The table gives Young's modulus, elastic constant C12 and Poisson's ratio for 6 crystals of space group P4mm, calculated with MACE-MPA-0 in MACE.

| crystal | Young's modulus (GPa) | C12 (GPa) | Poisson's ratio |
|---|---|---|---|
| TaCo3Ru3W | 333.67 | 201.7 | 0.30 |
| Ti3Ta2CuRu4 | 181.87 | 146.7 | 0.34 |
| CrFeNiCu | 175.46 | 82.7 | 0.32 |
| AlCoCu2 | 140.78 | 147.3 | 0.35 |
| TiGaNiCu | 91.29 | 120.6 | 0.38 |
| Al9CuAgIr | 49.18 | 77.4 | 0.42 |

Of all entries, TaCo3Ru3W has the highest elastic constant C12 (201.7 GPa) and Al9CuAgIr the lowest (77.4 GPa). A higher elastic constant C12 tends to go with a higher Young's modulus, though not without exceptions. The tendency fails for AlCoCu2 and Ti3Ta2CuRu4: elastic constant C12 147.3 GPa against 146.7 GPa, Young's modulus 140.78 GPa against 181.87 GPa. The crystal with the higher elastic constant C12, AlCoCu2, has the lower Young's modulus.